# Maximum zone-centre phonon frequency without LO shift, transverse speed of sound and longitudinal speed of sound across crystals of space group R-3m

These are calculated values, not measured ones: maximum zone-centre phonon frequency without LO shift, transverse speed of sound and longitudinal speed of sound for 10 crystals of space group R-3m, computed with PBEsol using GPAW 26.7.0.

```
crystal,"max. phonon at Γ, no LO shift (cm⁻¹)",transverse speed of sound (km/s),longitudinal speed of sound (km/s)
Cs4HgP2,320.1,1.21,2.29
NaInTe2,162.5,1.80,3.18
SrPbF4,302.2,2.14,4.25
K3Cu3Sb2,253.9,1.65,3.01
ZrAlC2,633.0,4.07,7.84
Ti2CO,698.9,5.30,9.16
LiYTe2,229.5,2.05,3.54
YInN2,547.1,3.48,6.34
CsYSe2,203.6,2.15,3.73
RbKSn2O3,680.7,2.24,3.62
```

The extremes of the maximum zone-centre phonon frequency without LO shift are Ti2CO at 698.9 cm⁻¹ and NaInTe2 at 162.5 cm⁻¹. There is a tendency for the maximum zone-centre phonon frequency without LO shift to be higher where the transverse speed of sound is higher. The trend breaks for CsYSe2 and Cs4HgP2. Although CsYSe2 has the higher transverse speed of sound of the two (2.15 km/s and 1.21 km/s), its maximum zone-centre phonon frequency without LO shift is lower, at 203.6 cm⁻¹ against 320.1 cm⁻¹.